Here are density and mean nearest-neighbour distance for 8 crystals of space group P6/mmm that contain antimony. The calculations used PET-MAD-S 1.6 and were carried out in UPET 0.3.1. The column of mean atomic mass comes from the chemical formula alone.

```
crystal  density (g/cm³)  mean atomic mass (u)  mean nearest-neighbour distance (Å)
SnSb                 7.1                 120.2                               3.0681
GaSb                 6.6                  95.7                               2.8854
BaSb2                5.7                 127.0                               3.2583
InSb2                7.2                 119.4                               3.1511
TlSb2                8.6                 149.3                               3.2173
SiSb                 5.5                  74.9                               2.7801
PbSb                 9.0                 164.5                               3.1725
ZnSb                 6.6                  93.6                               2.7306
```

Crystals with a larger mean nearest-neighbour distance mostly have a higher mean atomic mass as well. BaSb2 and PbSb run against this tendency. The mean nearest-neighbour distance of BaSb2 is larger, at 3.2583 Å against 3.1725 Å. Yet its mean atomic mass is lower, at 127.0 u against 164.5 u.